For 12 crystals of space group P-3m1, the volume per atom and density were calculated with PBE in the unnamed code. The results are listed in the table below. No calculation is involved in the mean atomic mass, which follows from the composition given by the formula.

```json
[
  {"crystal": "NaOs2", "mean atomic mass (u)": 134.48, "volume per atom (Å³)": 16.68, "density (g/cm³)": 13.4},
  {"crystal": "Zr2TeSe", "mean atomic mass (u)": 97.25, "volume per atom (Å³)": 22.41, "density (g/cm³)": 7.2},
  {"crystal": "Ce2HfO6", "mean atomic mass (u)": 61.64, "volume per atom (Å³)": 12.73, "density (g/cm³)": 8.0},
  {"crystal": "CaAl2Sb2", "mean atomic mass (u)": 67.51, "volume per atom (Å³)": 26.31, "density (g/cm³)": 4.3},
  {"crystal": "SrWN2", "mean atomic mass (u)": 74.87, "volume per atom (Å³)": 13.08, "density (g/cm³)": 9.5},
  {"crystal": "Mo", "mean atomic mass (u)": 95.95, "volume per atom (Å³)": 16.08, "density (g/cm³)": 9.9},
  {"crystal": "TiW2C3", "mean atomic mass (u)": 75.26, "volume per atom (Å³)": 10.35, "density (g/cm³)": 12.1},
  {"crystal": "ZrTi2N3", "mean atomic mass (u)": 38.16, "volume per atom (Å³)": 10.43, "density (g/cm³)": 6.1},
  {"crystal": "Mg5Te3", "mean atomic mass (u)": 63.04, "volume per atom (Å³)": 28.07, "density (g/cm³)": 3.7},
  {"crystal": "GeSb4Te4", "mean atomic mass (u)": 118.90, "volume per atom (Å³)": 31.84, "density (g/cm³)": 6.2},
  {"crystal": "Si5N3", "mean atomic mass (u)": 22.81, "volume per atom (Å³)": 14.15, "density (g/cm³)": 2.7},
  {"crystal": "Ti3W2", "mean atomic mass (u)": 102.26, "volume per atom (Å³)": 16.79, "density (g/cm³)": 10.1}
]
```

No crystal in the table exceeds the density of NaOs2, which is 13.4 g/cm³, and none falls below that of Si5N3, which is 2.7 g/cm³. Crystals with a higher density tend to have a higher mean atomic mass.

TiW2C3 and GeSb4Te4 run against this tendency. Although the density of TiW2C3 is higher, 12.1 g/cm³ as against 6.2 g/cm³, its mean atomic mass (75.26 u) is lower than that of GeSb4Te4 (118.90 u). Density is mean atomic mass divided by volume per atom. For GeSb4Te4 the mean atomic mass is larger than for TiW2C3, but the volume per atom is larger still: 31.84 Å³ against 10.35 Å³. Therefore GeSb4Te4 is less dense. Similar densities do not imply similar mean atomic masses. ZrTi2N3 has a density of 6.1 g/cm³ and GeSb4Te4 one of 6.2 g/cm³, yet their mean atomic masses are 38.16 u and 118.90 u. Among the 3 crystals that contain tungsten, the density averages 10.6 g/cm³, and among the others it averages 6.8 g/cm³.